## Maximum atomic spin moment, defect formation energy and maximum gap near the Fermi level across a set of carbon vacancies

We calculated the maximum atomic spin moment, defect formation energy and maximum gap near the Fermi level of 9 carbon vacancies with PBEsol, running the calculations in VASP. The table gathers the results.

| crystal | crystal structure | defect | max. spin moment of an atom (μB) | defect formation energy (eV) | max. gap near the Fermi level (eV) |
|---|---|---|---|---|---|
| MgCO3 | R-3c | C vacancy, cell of 29 atoms | 1.028 | 10.27 | 2.94 |
| Cs2PtC2 | P-3m1 | C vacancy, cell of 29 atoms | 0.506 | 4.05 | 0.43 |
| CaCN2 | R-3m | C vacancy, −0.5% biaxial strain in the (0001) plane, cell of 31 atoms | 0.489 | 3.40 | 2.35 |
| CO2 | P4_12_12 | C vacancy, cell of 23 atoms | 0.720 | 5.12 | 6.03 |
| SiC | wurtzite | C vacancy, cell of 47 atoms | 0.170 | 4.89 | 1.45 |
| Al4C3 | R-3m | C vacancy (6-fold site), +1.5% biaxial strain in the (0001) plane, cell of 48 atoms | 0.043 | 2.45 | 0.57 |
| C | C2/m | C vacancy (site 3 of 4), cell of 31 atoms | 0.389 | 5.87 | 1.66 |
| SiC3 | R3m | C vacancy (next to 4 C), −0.75% biaxial strain in the (0001) plane, cell of 27 atoms | 0.269 | 4.76 | 0.63 |
| Si2CO6 | C2 | C vacancy, cell of 35 atoms | 0.777 | 10.00 | 4.72 |

Scanning the maximum atomic spin moment column, you will find the largest value for the C vacancy in MgCO3, at 1.028 μB, and the smallest for the C vacancy in Al4C3, at 0.043 μB. There is a tendency here, though not a strict law. A larger maximum atomic spin moment generally goes with a higher defect formation energy. Not every pair follows this rule. The C vacancy in CaCN2 has a larger maximum atomic spin moment than the C vacancy in SiC (0.489 μB against 0.170 μB), yet its defect formation energy is lower: 3.40 eV against 4.89 eV. A mean maximum atomic spin moment of 0.842 μB for the 3 crystals that contain oxygen stands against 0.311 μB for all the others. The defects here are neutral, and their energies are for atoms exchanged with the pure elements.